### Defect formation energy, outward shift of the neighbours and maximum shift of a host atom for a set of point defects in crystals that contain aluminium

The table lists 10 point defects in crystals that contain aluminium with their defect formation energy, outward shift of the neighbours and maximum shift of a host atom. We calculate all values with PET-MAD-S 1.6 in UPET.

| crystal | crystal structure | defect | defect formation energy (eV) | mean outward shift of neighbours (Å) | max. shift of a host atom (Å) |
|---|---|---|---|---|---|
| Ga3AlAs4 | Pm | Al-on-As antisite (site 6 of 8), cell of 32 atoms | 3.385 | 0.06 | 0.1 |
| LaY3Al8 | P-4m2 | La-on-Y antisite (next to 12 Al, 2 La and 2 Y), cell of 24 atoms | 0.221 | 0.02 | 0.0 |
| ZnAlGaSe4 | I-4 | Ga-on-Al antisite, cell of 35 atoms | 0.768 | 0.02 | 0.0 |
| Al3Ag | Cmmm | Ag-on-Al antisite (next to 4 Ag and 8 Al), cell of 32 atoms | -0.074 | 0.01 | 0.0 |
| BaSrAl2As2 | Pm | Ba vacancy, cell of 23 atoms | 2.713 | -0.01 | 0.3 |
| TaNbAl6 | C2/m | Al vacancy (next to 8 Al, 3 Nb and 1 Ta), cell of 23 atoms | 2.267 | -0.03 | 0.1 |
| Al10WMo | P312 | Al vacancy (site 3 of 5), cell of 35 atoms | 1.746 | -0.03 | 0.1 |
| Sc2AlN3 | C2/m | Al-on-Sc antisite (site 1 of 2), cell of 24 atoms | 1.484 | -0.08 | 0.1 |
| AlGa2P3 | P3m1 | P-on-Al antisite, cell of 54 atoms | 2.760 | -0.10 | 0.1 |
| AlGaCu2Se4 | I-4 | Al vacancy, cell of 39 atoms | 3.175 | -0.13 | 0.1 |

The maximum shift of a host atom and the defect formation energy tend to rise together. A larger maximum shift of a host atom usually goes with a higher defect formation energy. The Al-on-As antisite in Ga3AlAs4 has a maximum shift of a host atom of 0.1 Å and a defect formation energy of 3.385 eV. The Ba vacancy in BaSrAl2As2 has a larger maximum shift of a host atom, 0.3 Å. Its defect formation energy, 2.713 eV, is nonetheless lower. This pair goes against the trend. The Al-on-As antisite in Ga3AlAs4 has the highest defect formation energy in the table, at 3.385 eV. The Ag-on-Al antisite in Al3Ag has the lowest, at -0.074 eV. All defects here are neutral, and we take their energies for atoms exchanged with the pure elements.